**Films with (110) faces: surface energy, band gap and work function**

This table holds calculated surface energy, band gap and work function for 15 films with (110) faces. The calculations used PBEsol as implemented in ABINIT.

| crystal | crystal structure | film | surface energy (J/m²) | band gap (eV) | work function (eV) |
|---|---|---|---|---|---|
| Al(110) | I4/mmm | 4.0 Å | 1.16 | 0.00 | 4.5 |
| Ta(110) | bcc | 9.3 Å | 2.59 | 0.00 | 4.9 |
| WSiGe(110) | I4mm | 9.2 Å | 2.21 | 0.00 | 4.4 |
| ScAuSn(110) | half-Heusler | 11.3 Å | 1.48 | 0.00 | 4.2 |
| CdO(110) | rock salt | 8.3 Å | 1.37 | 0.00 | 5.0 |
| ZnNi(110) | P4/mmm | 11.3 Å | 1.93 | 0.00 | 4.6 |
| W(110) | bcc | 8.9 Å | 3.58 | 0.00 | 4.9 |
| Li(110) | bcc | 4.9 Å | 0.52 | 0.00 | 3.4 |
| TiAlRu2(110) | Heusler | 8.5 Å | 2.57 | 0.00 | 4.7 |
| LaP(110) | rock salt | 12.7 Å | 1.28 | 0.00 | 3.3 |
| LiAl(110) | Fd-3m | 11.2 Å | 0.82 | 0.00 | 4.1 |
| Ti(110) | fcc | 5.7 Å | 2.08 | 0.00 | 3.4 |
| MnFe(110) | CsCl type | 5.9 Å | 3.16 | 0.00 | 5.0 |
| LiMgPtSn(110) | F-43m | 9.1 Å | 0.97 | 0.00 | 3.7 |
| Ti2AlMo(110) | Heusler | 11.1 Å | 2.27 | 0.00 | 4.5 |

Li(110) sits at the bottom in surface energy with 0.52 J/m². W(110) sits at the top with 3.58 J/m². In most cases, the surface energy is higher where the work function is larger.

Compare Al(110) and Ti(110): work function 4.5 eV against 3.4 eV, surface energy 1.16 J/m² against 2.08 J/m². Despite the larger work function, Al(110) has the lower surface energy. The mean surface energy is 0.77 J/m² among the 3 crystals that contain lithium and 2.14 J/m² among the others.